## Band gap and mean nearest-neighbour distance of crystals of space group P3m1

In this section we compare 8 crystals of space group P3m1. With vdW-DF-cx in SIESTA 5.4.2, we calculate their band gap and mean nearest-neighbour distance, which the table lists.

```json
[
  {"crystal": "GaInSb2", "band gap (eV)": 0.00, "mean nearest-neighbour distance (Å)": 2.74},
  {"crystal": "ZnGeN2", "band gap (eV)": 0.00, "mean nearest-neighbour distance (Å)": 1.89},
  {"crystal": "HfSi3Ge2C2", "band gap (eV)": 0.00, "mean nearest-neighbour distance (Å)": 2.17},
  {"crystal": "SiSn", "band gap (eV)": 0.00, "mean nearest-neighbour distance (Å)": 2.54},
  {"crystal": "GaInN2", "band gap (eV)": 0.15, "mean nearest-neighbour distance (Å)": 2.03},
  {"crystal": "Zn2IN", "band gap (eV)": 0.27, "mean nearest-neighbour distance (Å)": 2.15},
  {"crystal": "Ga3InTe2Se2", "band gap (eV)": 0.35, "mean nearest-neighbour distance (Å)": 2.59},
  {"crystal": "Ga2InN3", "band gap (eV)": 0.40, "mean nearest-neighbour distance (Å)": 1.99}
]
```

We find no clear connection between the mean nearest-neighbour distance and the band gap of these crystals. With a mean nearest-neighbour distance of 2.17 Å for HfSi3Ge2C2 and 2.15 Å for Zn2IN, the two crystals are almost equal in this respect, yet the band gap is 0.00 eV for HfSi3Ge2C2 and 0.27 eV for Zn2IN. The 4 crystals that contain indium have a mean band gap of 0.23 eV, while the others average 0.07 eV.